Listed: density of states near the Fermi level and work function of 10 films that contain silicon, computed with PBEsol in SIESTA. Prior to these calculations, all structures had been relaxed with PBE.

```
crystal          crystal structure    film  DOS within 0.2 eV of the Fermi level (states/eV per atom)  work function (eV)
TiSi(010)                     Cmmm  12.6 Å                                                      0.682                3.41
CoNi2Si6(100)               I4/mmm   5.7 Å                                                      0.504                4.90
Pt2SiGe(010)                P2_1/m   7.4 Å                                                      0.410                4.70
NbReSi4(100)                  C2/m  15.9 Å                                                      0.390                5.01
Ni2PtSi6(11-20)              P-3m1   3.9 Å                                                      0.382                4.48
ZnSiSb2(11-20)                 R3m   6.4 Å                                                      0.556                4.81
WSi2(110)                   I4/mmm   6.9 Å                                                      0.693                4.34
ZrTiSi4(010)                  Amm2   5.4 Å                                                      0.795                4.18
CoSi2(111)                fluorite  12.4 Å                                                      0.532                4.98
Ta2Si(101)                  I4/mcm   3.9 Å                                                      0.861                4.05
```

A tendency is seen: as the density of states near the Fermi level rises, the work function mostly falls. Against this trend, the work function of CoSi2(111) (4.98 eV) is larger than that of Ni2PtSi6(11-20) (4.48 eV), even though the density of states near the Fermi level of CoSi2(111) (0.532 states/eV per atom) is higher than that of Ni2PtSi6(11-20) (0.382 states/eV per atom). NbReSi4(100) has the largest work function in the table, at 5.01 eV. TiSi(010) has the smallest, at 3.41 eV. With almost equal density of states near the Fermi level, 0.682 states/eV per atom for TiSi(010) and 0.693 states/eV per atom for WSi2(110), the two still differ clearly in work function (3.41 eV and 4.34 eV).